# A table of maximum atomic spin moment and gap between filled and empty levels for point defects in crystals that contain tellurium

The values in the table are the maximum atomic spin moment and gap between filled and empty levels of 6 point defects in crystals that contain tellurium, each calculated with r2SCAN in GPAW. The structures used here had first been relaxed with PBEsol.

| crystal | crystal structure | defect | max. spin moment of an atom (μB) | gap between filled and empty levels (eV) |
|---|---|---|---|---|
| Zn2TeSe | R3m | Zn-on-Se antisite, cell of 28 atoms | 0.2 | 0.40 |
| V2NiTe2O10 | P-1 | O vacancy (next to 1 Ni and 2 Te), cell of 29 atoms | 1.6 | 0.82 |
| BaSrMgTeO6 | F-43m | 16.7% N | 0.3 | 0.08 |
| GaTe | – | Ga-on-Te antisite, sheet, cell of 36 atoms | 0.1 | 0.00 |
| MnBi2Te4 | – | Te vacancy (next to 3 Bi), sheet, cell of 27 atoms | 4.2 | 0.34 |
| Al2TeC | R3m | C vacancy, cell of 27 atoms | 0.1 | 0.03 |

Where the maximum atomic spin moment was larger, the gap between filled and empty levels was usually larger too. A counterexample came from BaSrMgTeO6 with 16.7% N and the Zn-on-Se antisite in Zn2TeSe: with 0.3 μB the maximum atomic spin moment of BaSrMgTeO6 with 16.7% N was larger than the 0.2 μB of the Zn-on-Se antisite in Zn2TeSe, but its gap between filled and empty levels of 0.08 eV was smaller than 0.40 eV.